Crystals that contain selenium: band gap, density of states near the Fermi level, Fermi velocity and density

Below are the calculated band gap, density of states near the Fermi level, Fermi velocity and density of 7 crystals that contain selenium. All values were obtained with PBEsol in VASP.

| crystal | structure | band gap (eV) | DOS within 0.2 eV of the Fermi level (states/eV per atom) | mean Fermi velocity (×10⁵ m/s) | density (g/cm³) |
|---|---|---|---|---|---|
| ZnHgTeSe | Amm2 | 0.00 | 0.216 | 8.0 | 7.9 |
| LiBTeSe | Pmm2 | 0.00 | 0.162 | 3.7 | 4.6 |
| CdPbSeS | P4/mmm | 0.00 | 0.151 | 6.7 | 7.4 |
| NiSe | rock salt | 0.00 | 0.721 | 7.1 | 7.8 |
| CoNiSe2 | R-3m | 0.00 | 0.880 | 2.0 | 6.7 |
| ZnSe | NiAs type | 0.00 | 0.159 | 3.5 | 6.5 |
| Sn2TeSe | P-6m2 | 0.00 | 0.196 | 6.5 | 6.4 |

The Fermi velocity is mostly higher where the density is higher, though not in every case. The tendency does not hold for CoNiSe2 and LiBTeSe. Although CoNiSe2 has the higher density, 6.7 g/cm³ compared with 4.6 g/cm³, its Fermi velocity of 2.0 ×10⁵ m/s is lower than the 3.7 ×10⁵ m/s of LiBTeSe. ZnSe and Sn2TeSe have nearly the same density (6.5 g/cm³ and 6.4 g/cm³), but their Fermi velocity differs clearly: 3.5 ×10⁵ m/s against 6.5 ×10⁵ m/s.

With PBEsol, calculated band gaps are typically below the measured values.